Computed values for crystals of space group R-3: mean nearest-neighbour distance and band gap

The table lists the mean nearest-neighbour distance and band gap of 12 crystals of space group R-3. The values were calculated with PBEsol in VASP. The column for mean atomic mass is taken from the formula of each crystal. It is not a calculated result.

| crystal | mean nearest-neighbour distance (Å) | band gap (eV) | mean atomic mass (u) |
|---|---|---|---|
| La2PtGeO6 | 2.0436 | 0.000 | 64 |
| VInO3 | 1.7636 | 2.183 | 43 |
| Rh3Se8 | 2.4553 | 0.000 | 85 |
| Ir3Se8 | 2.4723 | 0.000 | 110 |
| LaYAl2O6 | 1.9843 | 4.567 | 38 |
| TaAl10Cu | 2.7183 | 0.000 | 43 |
| Nd2AlGaO6 | 1.9889 | 0.344 | 48 |
| MgRuO3 | 1.9831 | 0.000 | 35 |
| Li2MoGeO6 | 1.9072 | 2.382 | 28 |
| MgTiBi2O6 | 2.0574 | 2.469 | 59 |
| GaInF6 | 1.9237 | 4.431 | 37 |
| LaSn2BiO6 | 2.1841 | 1.094 | 68 |

Of the crystals in the table, TaAl10Cu has the largest mean nearest-neighbour distance, at 2.7183 Å. VInO3 has the smallest, at 1.7636 Å. Most crystals with a larger mean nearest-neighbour distance also show a higher mean atomic mass. The tendency does not hold for TaAl10Cu and La2PtGeO6. The mean nearest-neighbour distance of TaAl10Cu is larger: 2.7183 Å against 2.0436 Å. But its mean atomic mass is lower: 43 u against 64 u. An additional exception involves MgRuO3 and VInO3. MgRuO3 has a larger mean nearest-neighbour distance, with 1.9831 Å against 1.7636 Å for VInO3. Its mean atomic mass of 35 u is nevertheless lower than the 43 u of VInO3.

PBEsol usually gives band gaps that are smaller than those found by measurement.